A table of computed surface energy, work function and density of states near the Fermi level for films with (010) faces

We calculated the surface energy, work function and density of states near the Fermi level of 18 films with (010) faces with PBEsol. The runs were done in VASP 6.6.1. The table below collects the results.

| crystal | crystal structure | film | surface energy (J/m²) | work function (eV) | DOS within 0.2 eV of the Fermi level (states/eV per atom) |
|---|---|---|---|---|---|
| ZrTiNiSi3(010) | Amm2 | 3.7 Å | 1.786 | 4.3 | 1.108 |
| NbMn(010) | Cmmm | 6.7 Å | 2.219 | 4.4 | 1.087 |
| NbW(010) | Cmme | 6.8 Å | 3.060 | 4.8 | 1.002 |
| CoWP(010) | Pnma | 3.7 Å | 2.639 | 4.6 | 0.983 |
| SrHfRu4Si4(010) | C2/m | 4.1 Å | 2.144 | 4.2 | 0.839 |
| WMo(010) | Cmme | 8.9 Å | 3.312 | 4.8 | 0.808 |
| Fe2SiGe(010) | Pmn2_1 | 16.5 Å | 2.272 | 4.8 | 0.782 |
| Zr2HfTiN2(010) | Amm2 | 15.2 Å | 2.438 | 3.4 | 0.750 |
| PdPtSiGe(010) | P2_1/m | 3.6 Å | 1.197 | 4.8 | 0.642 |
| ZrHf2TiN4(010) | C2/m | 4.7 Å | 3.082 | 3.4 | 0.616 |
| Si4GeC(010) | Cm | 5.4 Å | 1.452 | 5.1 | 0.556 |
| FeNiB2(010) | P2_1/m | 4.5 Å | 3.247 | 5.1 | 0.540 |
| TiSi2(010) | Fddd | 8.2 Å | 2.167 | 4.6 | 0.530 |
| MoCS(010) | Cmc2_1 | 15.1 Å | 1.079 | 4.9 | 0.481 |
| IrWO5(010) | Amm2 | 5.9 Å | 0.967 | 5.4 | 0.415 |
| TaWSi4(010) | Cmmm | 8.0 Å | 2.433 | 4.3 | 0.391 |
| ZrHfN2(010) | Pmmn | 6.8 Å | 1.671 | 2.3 | 0.331 |
| Ti5VC6(010) | C2/m | 13.6 Å | 3.822 | 3.7 | 0.310 |

No systematic dependence of the surface energy on the density of states near the Fermi level appears in these data. At 1.108 states/eV per atom, ZrTiNiSi3(010) shows the highest density of states near the Fermi level of the set. Ti5VC6(010) shows the lowest, with 0.310 states/eV per atom. We separate the 3 crystals that contain carbon from the rest. Their mean density of states near the Fermi level is 0.449 states/eV per atom, against 0.722 states/eV per atom for the others.